## Strontium-doped crystals: substitution energy and change in volume per atom

For 10 strontium-doped crystals, the substitution energy and change in volume per atom were calculated with PET-MAD-S 1.6 using UPET 0.3.1, and the results are given below.

\begin{tabular}{lrrrr}
\hline
crystal & crystal structure & defect & substitution energy (eV) & change in volume (\%) \\
\hline
WN & WC type & Sr-doped, cell of 36 atoms & -0.448 & 4.5 \\
MoP & WC type & Sr-doped, cell of 36 atoms & 2.908 & 3.5 \\
CaNi2 & cubic Laves & Sr-doped, cell of 24 atoms & 0.628 & 1.3 \\
NaMo3Se3 & P6\_3/m & Sr-doped, cell of 28 atoms & -1.760 & 0.8 \\
NaYS2 & R-3m & Sr-doped, cell of 28 atoms & -1.345 & 0.8 \\
LaP & rock salt & Sr-doped, cell of 32 atoms & 1.243 & 0.4 \\
LaPd2Sb2 & P4/nmm & Sr-doped, cell of 30 atoms & 0.563 & 0.3 \\
KAu5 & P6/mmm & Sr-doped, cell of 36 atoms & -1.542 & -0.2 \\
K4BrCl3 & R-3m & Sr-doped, +1\% biaxial strain in the (0001) plane, cell of 32 atoms & -0.498 & -0.5 \\
BaYAgTe3 & Cmcm & Sr-doped, cell of 36 atoms & 0.538 & -0.8 \\
\hline
\end{tabular}

Sorting the crystals by change in volume per atom reveals no clear pattern in the substitution energy. Of all entries, Sr-doped MoP has the highest substitution energy (2.908 eV) and Sr-doped NaMo3Se3 the lowest (-1.760 eV). The defects are in the neutral charge state, and their energies are given for exchange of atoms with the pure elements.